**Computed density, lattice parameter a and minimum direct gap across crystals with the spinel structure**

This table holds calculated density, lattice parameter a and minimum direct gap for 9 crystals with the spinel structure. The method was r2SCAN, and the program was VASP 6.6.1. Mean atomic mass is a property of the formula, not an output of the calculations.

| crystal | density (g/cm³) | a (Å) | minimum direct gap (eV) | mean atomic mass (u) |
|---|---|---|---|---|
| Li2MoO4 | 3.9 | 8.3974 | 4.4 | 24.8 |
| ZnAl2O4 | 4.6 | 8.0806 | 4.8 | 26.2 |
| Mg2SnO4 | 4.9 | 8.5667 | 2.7 | 33.0 |
| K2MoO4 | 3.2 | 9.9300 | 5.0 | 34.0 |
| MgIn2S4 | 4.0 | 10.7963 | 2.2 | 54.6 |
| In2CdO4 | 6.9 | 9.2231 | 1.6 | 58.0 |
| Cd2SnO4 | 6.9 | 9.2181 | 0.8 | 58.2 |
| HgAl2Se4 | 5.9 | 10.8915 | 0.9 | 81.5 |
| Y2CdSe4 | 5.0 | 11.7346 | 1.1 | 86.6 |

Of all entries, Y2CdSe4 shows the largest lattice parameter a, 11.7346 Å. At the other end is ZnAl2O4, with 8.0806 Å. A higher mean atomic mass usually goes with a larger lattice parameter a in this table. Not all pairs follow the trend. Cd2SnO4 has a higher mean atomic mass than K2MoO4 (58.2 u vs. 34.0 u). Its lattice parameter a is smaller, though: 9.2181 Å vs. 9.9300 Å. Split the table by whether the crystals contain oxygen. The 6 that do have a mean lattice parameter a of 8.9026 Å. The others have 11.1408 Å.